## Results for crystals of space group P4/mmm: volume per atom, Young's modulus and elastic constant C11

Using UPET at the PET-OMAD-S+D3(BJ) level, we calculated the volume per atom, Young's modulus and elastic constant C11 of 6 crystals of space group P4/mmm. The results are tabulated below. Some of the crystals considered here exist only on paper, and the calculations do not show which of them can be made.

\begin{tabular}{lrrr}
\hline
crystal & volume per atom (Å³) & Young's modulus (GPa) & C11 (GPa) \\
\hline
Rb2GeSnBr6 & 33.590 & 30 & 61.3 \\
CsRbSn2Cl6 & 32.113 & 28 & 64.1 \\
SrCaAsBr & 27.041 & 63 & 66.1 \\
SrCaPBr & 26.029 & 75 & 84.3 \\
NaLiCl2 & 18.443 & 52 & 59.6 \\
ScInN2 & 11.632 & 315 & 398.9 \\
\hline
\end{tabular}

Crystals with a larger volume per atom generally have a lower Young's modulus, although the trend is not without exceptions. Rb2GeSnBr6 and CsRbSn2Cl6 go against this tendency. Rb2GeSnBr6 has the larger volume per atom (33.590 Å³ against 32.113 Å³), yet its Young's modulus is higher (30 GPa against 28 GPa). Rb2GeSnBr6 tops the table for volume per atom with 33.590 Å³, while ScInN2 comes last with 11.632 Å³. Averaged over the 3 crystals that contain bromine, the volume per atom is 28.887 Å³. The remaining crystals average 20.729 Å³.